Crystals of space group C2/m: formation energy and mean nearest-neighbour distance

Calculated formation energy and mean nearest-neighbour distance of 11 crystals of space group C2/m are given below. Method: PET-MAD-S 1.6. Program: UPET. Mean atomic masses are taken from the formulas, not from the calculations.

```
crystal    formation energy (eV/atom)  mean atomic mass (u)  mean nearest-neighbour distance (Å)
Y2Sc3N5                        -2.079                  38.3                               2.2701
ZrTiN2                         -1.933                  41.8                               2.1734
Y6GaInN8                       -1.494                  51.9                               2.3625
HfNb2MoC4                      -0.624                  63.5                               2.2246
WMo3N4                         -0.468                  66.0                               2.1568
Ti3SiSe8                       -0.899                  67.0                               2.4697
W2MoSi6                        -0.365                  70.2                               2.5845
TiZnTl2S4                      -0.951                  81.3                               2.5859
Hf3C2N                         -1.462                  95.6                               2.2859
SnPb3Se4                       -0.617                 132.0                               3.0569
Pb4TeSe2S                      -0.631                 143.3                               3.0732
```

Of the crystals listed, Pb4TeSe2S has the largest mean nearest-neighbour distance and WMo3N4 the smallest. Crystals with a larger mean nearest-neighbour distance mostly have a higher mean atomic mass as well. Against the tendency: mean nearest-neighbour distance 2.2701 Å for Y2Sc3N5 and 2.1568 Å for WMo3N4, mean atomic mass 38.3 u and 66.0 u. The mean atomic mass of Y2Sc3N5 is thus lower despite its larger mean nearest-neighbour distance. Similar mean nearest-neighbour distance, different mean atomic mass: Y2Sc3N5 (2.2701 Å, 38.3 u) and Hf3C2N (2.2859 Å, 95.6 u).